### Films that contain platinum, work function, density of states near the Fermi level and surface energy

For each of 12 films that contain platinum, the work function, density of states near the Fermi level and surface energy were calculated with PBEsol, using GPAW 26.7.0, and are entered in the table.

```
crystal         crystal structure    film  work function (eV)  DOS within 0.2 eV of the Fermi level (states/eV per atom)  surface energy (J/m²)
PdPtTe2(11-20)              P-3m1   6.3 Å               4.713                                                       0.46                   0.58
PtSn4(001)                   Ccce  12.8 Å               4.317                                                       0.48                   0.78
PtIrSiGe(100)              Pmn2_1   3.6 Å               4.746                                                       0.45                   1.40
ZnPt(001)                   P2_13   4.9 Å               4.941                                                       0.43                   1.49
Al2Pt(110)           antifluorite   6.3 Å               4.628                                                       0.53                   1.54
ZnCdPt2(110)               P4/mmm   8.2 Å               4.640                                                       0.35                   1.63
NiPtSi(110)          half-Heusler   7.8 Å               5.060                                                       0.53                   1.76
Pt4Ru(001)                   Immm   6.9 Å               4.811                                                       1.10                   2.11
Zr4ZnPt(100)                 C2/m  21.7 Å               4.135                                                       1.04                   2.22
ZrPtSi2(010)               Pmc2_1   6.9 Å               3.068                                                       0.73                   2.51
PtMo(001)                    Pmma  14.7 Å               5.232                                                       0.86                   2.52
NiPtW(010)                   Imm2   7.5 Å               5.050                                                       1.07                   3.33
```

No clear trend links the surface energy to the work function here.